Crystals of space group F-43m: net spin moments per atom

Table 1 lists the net spin moments per atom of 8 crystals of space group F-43m, calculated at the LDA level with FLEUR. Each structure had been relaxed with r2SCAN before the present calculations. Unlike the other columns, the mean atomic mass is obtained from the formula rather than from the calculations.

```
crystal    mean atomic mass (u)  net moment per atom (μB)
Fe2CoSi                   49.68                     1.183
BaCaCoWO6                 51.62                     0.300
Fe2CoGe                   60.81                     1.225
MnCoRhGe                  72.35                     1.248
MnCoIrGe                  94.68                     1.250
MnCoPtGe                  95.40                     1.265
MnCoAuGe                  95.87                     1.246
LiYbRhSb                 101.17                     0.000
```

The net spin moment per atom ranges from 0.000 μB for LiYbRhSb to 1.265 μB for MnCoPtGe. The net spin moment per atom and the mean atomic mass do not appear to be related in any systematic way here. Of the crystals in the table, 5 contain germanium. Their mean net spin moment per atom is 1.247 μB, whereas that of the others is 0.494 μB. Although their net spin moments per atom are almost equal, 1.225 μB for Fe2CoGe and 1.246 μB for MnCoAuGe, the mean atomic masses differ markedly: 60.81 u against 95.87 u.